### Crystals of space group P4/mmm: mean nearest-neighbour distance, density of states near the Fermi level and formation energy

Calculations with MS1 in VASP 6.6.1 provided the mean nearest-neighbour distance, density of states near the Fermi level and formation energy of 11 crystals of space group P4/mmm, which are summarized in the table below.

| crystal | mean nearest-neighbour distance (Å) | DOS within 0.2 eV of the Fermi level (states/eV per atom) | formation energy (eV/atom) |
|---|---|---|---|
| Ti2AlMo | 2.7345 | 0.639 | -0.35 |
| Al3Rh2Ru | 2.5616 | 0.248 | -1.10 |
| TaNbRh6 | 2.7236 | 0.404 | -0.64 |
| Ti2GaMo | 2.7283 | 0.635 | -0.43 |
| Ti2NiMo | 2.6630 | 0.900 | -0.28 |
| Ti2CuMo | 2.6912 | 0.974 | -0.15 |
| CoNi | 2.4187 | 0.673 | -0.07 |
| Al3Co2Ru | 2.4907 | 0.273 | -0.70 |
| Al3Cu2Ru | 2.5592 | 0.185 | -0.51 |
| Al3Ni2Ru | 2.5104 | 0.319 | -0.74 |
| TiAl | 2.8169 | 0.750 | -0.43 |

When the crystals are compared pairwise, the one with the higher formation energy mostly has the higher density of states near the Fermi level too. Against this trend, Al3Cu2Ru has a higher formation energy than Al3Ni2Ru (-0.51 eV/atom versus -0.74 eV/atom), and still the density of states near the Fermi level of Al3Cu2Ru is lower: 0.185 states/eV per atom against 0.319 states/eV per atom. The comparison of CoNi with Ti2NiMo also runs against the tendency. Although the formation energy of CoNi is higher (-0.07 eV/atom against -0.28 eV/atom), its density of states near the Fermi level of 0.673 states/eV per atom is lower than the 0.900 states/eV per atom found for Ti2NiMo. Among these crystals, CoNi has the highest formation energy (-0.07 eV/atom), while Al3Rh2Ru has the lowest (-1.10 eV/atom).